Calculated elastic constant C11, shear modulus, density and elastic constant C44 of crystals that contain zinc

Calculations with PET-MAD-S 1.6 in UPET 0.3.1 provided the elastic constant C11, shear modulus, density and elastic constant C44 of the 9 crystals that contain zinc listed here.

| crystal | C11 (GPa) | shear modulus (GPa) | density (g/cm³) | C44 (GPa) |
|---|---|---|---|---|
| SrTiZn6Ge3 (P-6) | 123 | 34.0 | 6.47 | 37 |
| ZnPbP2 (P-4m2) | 115 | 32.0 | 5.78 | 42 |
| Zn2Si (antifluorite) | 97 | 25.4 | 5.21 | 32 |
| MgZn5Te5S (P3m1) | 78 | 21.9 | 5.09 | 17 |
| LiZnSb (half-Heusler) | 74 | 30.4 | 5.08 | 37 |
| Zn2Cd2SeS3 (P3m1) | 89 | 22.0 | 4.75 | 19 |
| Zn7Se3S4 (R3m) | 119 | 32.4 | 4.67 | 28 |
| ZnCdCl4 (I-4) | 11 | 3.1 | 3.11 | 7 |
| Rb4ZnP2 (R-3m) | 26 | 6.7 | 2.91 | 5 |

As a tendency, the density is higher for the crystals with a higher elastic constant C44. Zn7Se3S4 and MgZn5Te5S run against this tendency. The elastic constant C44 is 28 GPa for Zn7Se3S4 and 17 GPa for MgZn5Te5S, but the density of Zn7Se3S4, 4.67 g/cm³, is lower than that of MgZn5Te5S, 5.09 g/cm³.

Not all of these crystals are necessarily accessible in practice. The calculations do not address this, and some structures are purely hypothetical.